### Crystals of space group C222 that contain nitrogen compared by formation energy, volume per atom, band gap and density

I calculated the formation energy, volume per atom, band gap and density for 7 crystals of space group C222 that contain nitrogen with r2SCAN, using VASP, and put the results in the table below.

| crystal | formation energy (eV/atom) | volume per atom (Å³) | band gap (eV) | density (g/cm³) |
|---|---|---|---|---|
| Ga2InN3 | −0.4414 | 12.7 | 1.069 | 6.44 |
| Al2B4PN5 | −0.8724 | 8.3 | 2.515 | 3.29 |
| Y2Sc5GaN8 | −1.8128 | 12.1 | 0.748 | 5.00 |
| Y2Sc5InN8 | −1.8275 | 12.5 | 0.891 | 5.24 |
| TiVW2N2 | −0.7208 | 11.5 | 0.000 | 11.87 |
| Y2Sc5AlN8 | −1.9307 | 12.0 | 0.585 | 4.69 |
| Al2B4P5N | −0.2009 | 13.0 | 0.646 | 2.83 |

The band gap and the density don't appear to be related in any obvious way here. Look at Y2Sc5AlN8 0.585 eV, Y2Sc5GaN8 0.748 eV, Y2Sc5InN8 0.891 eV: one element changes down a group, and the band gap increases every time. The largest band gap here belongs to Al2B4PN5, at 2.515 eV. The smallest band gap belongs to TiVW2N2, at 0.000 eV.